The table collects the calculated defect formation energy and density of states near the Fermi level of 8 point defects in crystals that contain potassium, obtained with PBEsol as implemented in Quantum ESPRESSO 7.5.

```
crystal   crystal structure                                       defect  defect formation energy (eV)  DOS within 0.4 eV of the Fermi level (states/eV per atom)
K2W3O9                P-3m1             O interstitial, cell of 43 atoms                           4.0                                                      0.326
K2PdH4               I4/mmm                  K vacancy, cell of 34 atoms                           1.2                                                      0.170
Rb2K3Ba3               Pmma  Rb vacancy (14-fold site), cell of 31 atoms                           0.4                                                      1.228
KTiO3                  P4mm             H interstitial, cell of 31 atoms                          −2.4                                                      0.405
KSrNbPO6              F-43m           Sr-on-K antisite, cell of 40 atoms                          −1.4                                                      0.427
KNi2Se2              I4/mmm                  K vacancy, cell of 24 atoms                           1.7                                                      1.079
K                       bcc             K interstitial, cell of 33 atoms                           0.5                                                      0.771
K2OsBr6               Fm-3m                 Os vacancy, cell of 35 atoms                           3.0                                                      0.666
```

Values of the defect formation energy range from −2.4 eV for the H interstitial in KTiO3 to 4.0 eV for the O interstitial in K2W3O9. Within this set, the defect formation energy cannot be inferred from the density of states near the Fermi level, as no clear trend connects the two.

Neutral defects are assumed throughout, and atoms added or removed are taken from or given to the pure elements.